# Notes on formation energy, lattice parameter c, band gap and volume per atom in crystals of space group I4/mcm that contain sulfur

For each of 13 crystals of space group I4/mcm that contain sulfur, the formation energy, lattice parameter c, band gap and volume per atom were calculated with r2SCAN, using the unnamed code, and are entered in the table.

```
crystal,formation energy (eV/atom),c (Å),band gap (eV),volume per atom (Å³)
HgPbS2,-0.310,6.987,0.463,23.049
TlS,-0.344,6.901,0.831,26.755
InAgS2,-0.394,6.502,0.803,21.141
PbS2,-0.430,7.549,0.276,23.822
InS,-0.593,6.610,0.433,25.636
CdPbS2,-0.603,6.870,0.367,22.750
ZnPbS2,-0.663,6.498,0.000,21.043
InTlS2,-0.702,6.699,1.244,26.142
BePbS2,-0.706,6.074,0.000,19.324
MgPbS2,-1.008,6.670,0.341,21.946
CsInS2,-1.153,6.945,2.657,30.678
RbInS2,-1.159,6.792,2.720,27.677
KInS2,-1.159,6.718,2.724,25.628
```

In the series KInS2 2.724 eV, RbInS2 2.720 eV, CsInS2 2.657 eV, where a single element is exchanged down its group, each step reduces the band gap. In crystals whose band gap is larger, the volume per atom is mostly larger. InAgS2 goes against this: its band gap is larger than that of PbS2 (0.803 eV against 0.276 eV), yet its volume per atom of 21.141 Å³ is smaller than the 23.822 Å³ of PbS2.